## Volume per atom, density and formation energy of crystals that contain titanium

Calculations with MACE-MPA-0, run in MACE, gave the volume per atom, density and formation energy of 10 crystals that contain titanium, which are listed in the table. The mean atomic mass was taken from the chemical formula and was not calculated.

```
crystal              volume per atom (Å³)  density (g/cm³)  formation energy (eV/atom)  mean atomic mass (u)
KLaTi2O6 (Pmm2)                    12.284            4.998                     −3.2020                 36.97
ZrTiSi2O8 (I-4m2)                  10.688            4.185                     −3.0784                 26.94
LaTiAl2O6 (P4/nbm)                 10.383            5.386                     −3.0407                 33.67
Ti2O3 (Pnma)                        9.143            5.221                     −2.9489                 28.75
LaTi2BiO6 (Pmm2)                   14.530            6.167                     −2.8241                 53.96
Ti2CS (P6_3/mmc)                   12.573            4.616                     −1.2739                 34.95
TiS (wurtzite)                     19.025            3.488                     −0.9765                 39.96
TiPt (CsCl type)                   16.128           12.507                     −0.7921                121.47
Ti2Pb2P3Cl3 (P-6m2)                21.585            5.457                     −0.6290                 70.94
TiIn (P4/mmm)                      19.072            7.082                     −0.1588                 81.34
```

Of the crystals in the table, TiIn had the highest formation energy, at −0.1588 eV/atom, and KLaTi2O6 the lowest formation energy, at −3.2020 eV/atom. The volume per atom and the formation energy mostly rose together: crystals with a larger volume per atom generally showed a higher formation energy. The tendency did not hold for KLaTi2O6 and Ti2O3. Although the volume per atom of KLaTi2O6 was larger (12.284 Å³, compared with 9.143 Å³), its formation energy came out lower (−3.2020 eV/atom, compared with −2.9489 eV/atom). Among the crystals in the table, 5 contain oxygen. Their mean formation energy came to −3.0188 eV/atom, while the remaining crystals averaged −0.7661 eV/atom.